This entry covers 8 crystals that contain cadmium. Their band gaps were calculated with SCAN, using GPAW 26.7.0. Structures were relaxed beforehand with r2SCAN. The mean atomic mass is given for reference. It follows from the formula alone.

```
crystal           mean atomic mass (u)  band gap (eV)
CaMg2CdS4 (Cm)                   41.17          2.975
CaMg2CdSe4 (Cm)                  64.62          2.412
CaMg2CdO4 (Cm)                   33.14          2.227
CaMg2CdTe4 (Cm)                  88.94          2.158
ZnCd3S4 (Cm)                     66.36          1.633
ZnCd3SeS3 (Pm)                   72.22          1.538
Ca2CdH6 (I4/mmm)                 22.07          0.265
CdO (rock salt)                  64.20          0.000
```

The band gap is largest for CaMg2CdS4, with 2.975 eV. It is smallest for CdO, with 0.000 eV. These data show no clear trend of band gap with mean atomic mass.